Maximum gap near the Fermi level and distance to the site's neighbours for a set of point defects in crystals that contain magnesium

Calculated maximum gap near the Fermi level and distance to the site's neighbours are given for 8 point defects in crystals that contain magnesium, using PBEsol as implemented in VASP 6.6.1.

```
crystal    crystal structure                                                              defect  max. gap near the Fermi level (eV)  mean distance to neighbours (Å)
MgCdTe2                  R3m  In-doped, −2% biaxial strain in the (0001) plane, cell of 28 atoms                                0.99                             2.90
BaMg2Bi2               P-3m1                                                            8.33% Sn                                0.55                             2.88
Mg4Te3Se               P-4m2                                           P-doped, cell of 32 atoms                                1.76                             2.55
Mg3Zn2O5                R-3m                                           P-doped, cell of 40 atoms                                1.11                             2.32
MgMn2O4                 Fddd                                          Sn-doped, cell of 28 atoms                                0.26                             2.07
MgZnCdO3                P3m1                                          Ga-doped, cell of 24 atoms                                0.78                             2.06
MgF2                    Pa-3                                                            12.5% Cu                                4.32                             2.04
MgZn2CdO4                 Pm                                           B-doped, cell of 32 atoms                                0.85                             1.53
```

- Distances to the site's neighbours range from 1.53 Å for B-doped MgZn2CdO4 to 2.90 Å for In-doped MgCdTe2.
- No clear relation between distance to the site's neighbours and maximum gap near the Fermi level is apparent in this table.
- On average, distance to the site's neighbours is 1.99 Å for the 4 crystals that contain oxygen and 2.59 Å for the rest.